## Computed mean nearest-neighbour distance, basal-plane phonon-limited hole mobility at 300 K, Poisson's ratio and c-axis phonon-limited electron mobility at 300 K of crystals of space group P-4m2

Calculations with r2SCAN in VASP 6.6.1 give the mean nearest-neighbour distance, basal-plane phonon-limited hole mobility at 300 K, Poisson's ratio and c-axis phonon-limited electron mobility at 300 K of 6 crystals of space group P-4m2. The table collects the results. The mobility also draws on other calculations: HSE06 bands from VASP, and GGA electron–phonon couplings from Quantum ESPRESSO.

```
crystal  mean nearest-neighbour distance (Å)  basal-plane phonon-limited hole mobility at 300 K (cm²/(V s))  Poisson's ratio  c-axis phonon-limited electron mobility at 300 K (cm²/(V s))
SiGe3                                 2.4221                                                         1768.4            0.190                                                         19011
GaInP2                                2.4249                                                          252.2            0.262                                                          2539
Cd2TeSe                               2.7186                                                           92.8            0.356                                                           987
Si7Ge                                 2.3619                                                          762.5            0.210                                                           724
Mg2TeSe                               2.6467                                                           53.4            0.339                                                           307
Si7Sn                                 2.3940                                                         2782.6            0.220                                                           110
```

On the whole, the Poisson's ratio is higher where the mean nearest-neighbour distance is larger. This is a tendency, not a law. SiGe3 is an exception. Its mean nearest-neighbour distance is larger than that of Si7Ge (2.4221 Å against 2.3619 Å). Yet its Poisson's ratio, 0.190, is lower than that of Si7Ge, 0.210.